## Crystals of two elements: density and volume per atom

Listed here are density and volume per atom for 15 crystals of two elements. They were obtained from calculations with VASP at the rSCAN level. Mean atomic masses in the table are derived from the formulae, not from the calculations.

```
crystal    structure  density (g/cm³)  volume per atom (Å³)  mean atomic mass (u)
PbSe       rock salt             8.05                 29.52                   143
MnO      zinc blende             4.35                 13.54                    35
TbS        rock salt             7.37                 21.53                    95
InP      zinc blende             4.72                 25.67                    73
GaN         wurtzite             6.10                 11.40                    42
SnSe2      CdI2 type             5.54                 27.64                    92
BeTe     zinc blende             5.01                 22.63                    68
TiCd          P4/nmm             7.07                 18.82                    80
TbTl       CsCl type            10.98                 27.47                   182
PbTe       rock salt             7.94                 35.01                   167
LaAg       CsCl type             7.40                 27.70                   123
ZnS         wurtzite             4.14                 19.53                    49
SiO2          rutile             4.28                  7.77                    20
CoO        CsCl type             7.02                  8.86                    37
CrN          WC type             6.88                  7.97                    33
```

The density ranges from 4.14 g/cm³ for ZnS to 10.98 g/cm³ for TbTl. There is a tendency for the mean atomic mass to be higher in crystals whose density is higher, with some exceptions. The tendency does not hold for CoO compared with InP. With a higher density (7.02 g/cm³, against 4.72 g/cm³ for InP), CoO has a lower mean atomic mass, 37 u against 73 u. Density is mean atomic mass over volume per atom. The mean atomic mass of InP is higher than that of CoO, but the volume per atom is larger, 25.67 Å³ against 8.86 Å³, and this makes InP the less dense crystal. Another case: with density values of 6.88 g/cm³ for CrN and 4.14 g/cm³ for ZnS, CrN has the higher density, while its mean atomic mass of 33 u is lower than the value of 49 u found for ZnS. Despite its heavier atoms, ZnS has the lower density. Its atoms take up more room (19.53 Å³ against 7.97 Å³ for CrN), and density is mean atomic mass divided by volume per atom.